**Crystals that contain carbon and their calculated effective hole mass, band gap and formation energy**

The following table summarises the effective hole mass, band gap and formation energy of 9 crystals that contain carbon, each calculated with HSE06 as implemented in VASP. The calculations do not establish that every crystal listed can be made, and some of them exist only on paper.

```
crystal       structure  hole mass (mₑ)  band gap (eV)  formation energy (eV/atom)
Hf2CN4            P-3m1           1.303           3.51                     −1.2583
Al2InSi3C3N3       P31m           0.691           4.10                     −0.6483
Al4SeC2S            I-4           0.449           2.30                     −0.6085
AlIn2Si3C3N3       P31m           0.488           3.38                     −0.3749
SrB2C2           I4/mcm           0.490           0.86                     −0.3268
Ga4SeC2S            I-4           0.315           2.25                     −0.1982
InSiCN             P3m1           0.558           2.72                     −0.0953
Si3GeC2          Cmc2_1           0.563           1.86                      0.0660
In4SeC2S            I-4           0.223           1.31                      0.1053
```

In most cases, a higher formation energy goes together with a smaller band gap. A comparison of InSiCN with SrB2C2 runs against this tendency: InSiCN has a higher formation energy (−0.0953 eV/atom against −0.3268 eV/atom), and yet its band gap, 2.72 eV, is larger than the 0.86 eV of SrB2C2. The band gap ranges from 0.86 eV for SrB2C2 to 4.10 eV for Al2InSi3C3N3. The series Al4SeC2S 2.30 eV, Ga4SeC2S 2.25 eV, In4SeC2S 1.31 eV differs in a single element, taken from successive rows of one group, and the band gap drops steadily along it.